**Calculated elastic constant C11, longitudinal speed of sound and elastic constant C33 of crystals of space group P-62m**

In what follows, 15 crystals of space group P-62m are compared by their elastic constant C11, longitudinal speed of sound and elastic constant C33, all calculated with PET-OMat-S in UPET.

| crystal | C11 (GPa) | longitudinal speed of sound (km/s) | C33 (GPa) |
|---|---|---|---|
| LaCdIr | 116 | 3.488 | 132 |
| Ta5NbN6 | 512 | 6.477 | 637 |
| TaN | 515 | 6.252 | 645 |
| ZrHfAl2Au2 | 189 | 4.404 | 181 |
| VRuSi | 335 | 6.563 | 245 |
| TiCrSb | 163 | 4.462 | 89 |
| YZnSi | 114 | 4.947 | 123 |
| ThNiPb | 125 | 3.314 | 139 |
| YGaPt | 154 | 3.901 | 112 |
| NbRuB | 433 | 6.737 | 288 |
| ZrHfAl2Fe2 | 189 | 4.999 | 142 |
| TiCrB | 366 | 8.094 | 304 |
| ThCoPb | 144 | 3.534 | 147 |
| Hf3As2S3 | 221 | 4.302 | 142 |
| NiRuSi | 317 | 5.968 | 213 |

Across the table, the longitudinal speed of sound is highest for TiCrB (8.094 km/s) and lowest for ThNiPb (3.314 km/s). Where the longitudinal speed of sound is higher, the elastic constant C11 is usually higher too.

For YZnSi, the longitudinal speed of sound of 4.947 km/s exceeds the 3.901 km/s of YGaPt, yet its elastic constant C11 is lower, 114 GPa against 154 GPa, contrary to the trend. For the 3 crystals that contain ruthenium, the longitudinal speed of sound averages 6.423 km/s, whereas the other crystals average 4.848 km/s. Although Ta5NbN6 and VRuSi are almost alike in longitudinal speed of sound, at 6.477 km/s and 6.563 km/s, their elastic constants C11 of 512 GPa and 335 GPa are clearly apart.